**Minimum direct gaps for a set of crystals with the wurtzite structure**

The following values of minimum direct gaps were calculated for 8 crystals with the wurtzite structure with G0W0@LDA, using ABINIT 10.8.3. Prior to these calculations, the structures were relaxed with PBEsol. The mean atomic mass is derived from the formula of each crystal and is not a calculated quantity.

```
crystal	minimum direct gap (eV)	mean atomic mass (u)
MgO	6.0	20.2
AlN	5.9	20.5
ZnS	3.5	48.7
AlP	3.2	29.0
AgCl	2.6	71.7
AlAs	2.2	51.0
SnC	1.7	65.4
AlSb	1.4	74.4
```

The mean atomic mass is mostly lower where the minimum direct gap is larger, though not in every case. The tendency does not hold for ZnS and AlP. Although ZnS has the larger minimum direct gap, 3.5 eV compared with 3.2 eV, its mean atomic mass of 48.7 u is higher than the 29.0 u of AlP. Of the crystals listed, MgO has the largest minimum direct gap (6.0 eV) and AlSb the smallest minimum direct gap (1.4 eV).